# Crystals of space group Pmm2, computed minimum direct gaps

This table covers 8 crystals of space group Pmm2. The columns give minimum direct gaps, calculated with PBE in GPAW 26.7.0. Before these calculations, the structures had been relaxed with r2SCAN. The mean atomic mass follows directly from the formula. It was not calculated.

| crystal | mean atomic mass (u) | minimum direct gap (eV) |
|---|---|---|
| Zr3HfO8 | 48.3 | 4.250 |
| Ba2HfTiO6 | 59.7 | 2.683 |
| TaNbO5 | 50.6 | 2.620 |
| ZrTi2Pb3O9 | 63.5 | 2.309 |
| KScTeS | 60.9 | 1.569 |
| TaNbS5 | 62.0 | 0.916 |
| TaNbSe5 | 95.5 | 0.635 |
| Si3Ge4Sn | 61.7 | 0.328 |

Sorted by minimum direct gap, the crystals show a mostly falling mean atomic mass. A crystal with a larger minimum direct gap usually has a lower mean atomic mass. ZrTi2Pb3O9 does not follow this. Its minimum direct gap is larger than that of Si3Ge4Sn, 2.309 eV against 0.328 eV. Yet its mean atomic mass is higher: 63.5 u against 61.7 u.

Zr3HfO8 has the largest minimum direct gap in the table, 4.250 eV. The smallest minimum direct gap belongs to Si3Ge4Sn, with 0.328 eV. Split the table by whether the crystals contain oxygen. The 4 that do have a mean minimum direct gap of 2.966 eV. The others have a mean of 0.862 eV.